Computed values for crystals of four elements: formation energy, volume per atom, band gap and effective hole mass

Calculated with optB86b-vdW in VASP 6.6.1, the formation energy, volume per atom, band gap and effective hole mass of 11 crystals of four elements are set out below.

```
crystal      structure  formation energy (eV/atom)  volume per atom (Å³)  band gap (eV)  hole mass (mₑ)
LaYV2O8            I-4                      -3.237                 12.62            2.7            2.23
TiSiN2O             Cc                      -1.807                 14.14            2.5            2.12
Ga3In3WO12          R3                      -1.934                 11.51            2.1            4.49
MgSiAsP     I2_12_12_1                      -0.367                 22.29            1.2            0.29
Zn2AlAgSe4       I-42m                      -0.626                 23.88            1.0            0.27
BeCdSeS           P3m1                      -0.646                 20.97            0.9            0.36
Be2SiSnP4          I-4                      -0.322                 18.28            0.9            0.27
GaBSbAs            R3m                       0.076                 20.75            0.7            0.14
Y2Sc5InN8         C222                      -1.770                 12.36            0.5            0.38
Y2Sc5GaN8         C222                      -1.770                 12.04            0.4            0.34
Ga4TeSeS2         P3m1                      -0.550                 24.53            0.3            0.25
```

There is a general tendency for a higher formation energy to be accompanied by a smaller effective hole mass. MgSiAsP is an exception: its formation energy is higher than that of Zn2AlAgSe4 (-0.367 eV/atom against -0.626 eV/atom), yet its effective hole mass is larger (0.29 mₑ against 0.27 mₑ). The 3 crystals that contain oxygen have a mean effective hole mass of 2.95 mₑ, against 0.29 mₑ for the rest. Of the crystals listed, Ga3In3WO12 has the largest effective hole mass (4.49 mₑ) and GaBSbAs the smallest effective hole mass (0.14 mₑ).